**Calculated change in volume per atom and substitution energy for point defects in crystals that contain niobium**

Using the unnamed code with r2SCAN+SOC, we computed the change in volume per atom and substitution energy of 14 point defects in crystals that contain niobium. The table gives the values.

| crystal | crystal structure | defect | change in volume (%) | substitution energy (eV) |
|---|---|---|---|---|
| NbN | NiAs type | Al-doped, cell of 36 atoms | −0.77 | 2.079 |
| Zr2NbC2N | P-3m1 | W-doped, cell of 24 atoms | −0.89 | 1.595 |
| NbS | NiAs type | N-doped, cell of 36 atoms | −1.10 | 0.886 |
| NbB2 | P6/mmm | V-doped, cell of 54 atoms | −0.75 | 0.233 |
| Nb4Al3 | P6/mmm | Zn-doped, cell of 28 atoms | −0.35 | 0.229 |
| CaNbPd6 | P4/mmm | Mg-doped, cell of 32 atoms | −1.35 | 0.150 |
| Nb2GaC | P6_3/mmc | Si-doped, cell of 32 atoms | −0.51 | 0.120 |
| Nb3In | Pm-3n | Ta-doped, cell of 32 atoms | 0.04 | 0.091 |
| Nb | bcc | Zn-doped, cell of 32 atoms | −0.71 | 0.032 |
| Nb5Si3 | P6_3/mcm | As-doped, cell of 32 atoms | 0.28 | −0.049 |
| Nb3Si | Pm-3n | As-doped, cell of 32 atoms | 0.22 | −0.131 |
| Ta4NbN5 | P-6m2 | Zr-doped, cell of 40 atoms | 0.64 | −0.199 |
| NbCu3S4 | P-43m | Ti-doped, cell of 32 atoms | −0.22 | −0.218 |
| KNbO3 | Amm2 | Ba-doped, cell of 30 atoms | −0.57 | −2.138 |

There was a general trend in the table for the change in volume per atom to be smaller when the substitution energy was higher. Ta-doped Nb3In and Ba-doped KNbO3 went against the tendency. The substitution energy was higher for Ta-doped Nb3In (0.091 eV) than for Ba-doped KNbO3 (−2.138 eV), while the change in volume per atom of Ta-doped Nb3In (0.04 %) was larger than that of Ba-doped KNbO3 (−0.57 %). At the top of the range for change in volume per atom was Zr-doped Ta4NbN5 with 0.64 %. At the bottom was Mg-doped CaNbPd6 with −1.35 %. Each defect was neutral, and atoms were exchanged with the pure elements in computing its energy.